## Calculated estimated Vickers hardness, density and volume per atom of crystals that contain tin

So far, 9 crystals that contain tin have been calculated with LDA in CP2K 2026.2, and their estimated Vickers hardness, density and volume per atom are listed in the table. Mean atomic masses were taken from the formulas, not from the calculations.

```
crystal    structure  mean atomic mass (u)  estimated Vickers hardness (GPa)  density (g/cm³)  volume per atom (Å³)
Si5GeSn2        Amm2                  56.3                                 8            4.103                 22.79
Si2Ge2SnC       Imm2                  55.4                                11            5.011                 18.35
Si3Sn           C2/m                  50.7                                 8            3.767                 22.37
Si3Sn           Cmcm                  50.7                                 8            3.740                 22.53
Ge5SnC6         P31m                  46.2                                24            6.381                 12.01
Si6GeSn           Cm                  45.0                                 9            3.524                 21.20
SiSnC2          P3m1                  42.7                                20            5.623                 12.61
Si6SnC            Pm                  37.4                                10            3.401                 18.26
SnC7           P-43m                  25.3                                38            5.459                  7.71
```

Crystals with a larger volume per atom mostly have a lower estimated Vickers hardness, though not in every case. The trend does not hold for Si2Ge2SnC and Si6SnC. Although Si2Ge2SnC has the larger volume per atom (18.35 Å³ against 18.26 Å³), its estimated Vickers hardness is higher: 11 GPa against 10 GPa. Averaged over the 5 crystals that contain carbon, the estimated Vickers hardness is 21 GPa, compared with 8 GPa for all others.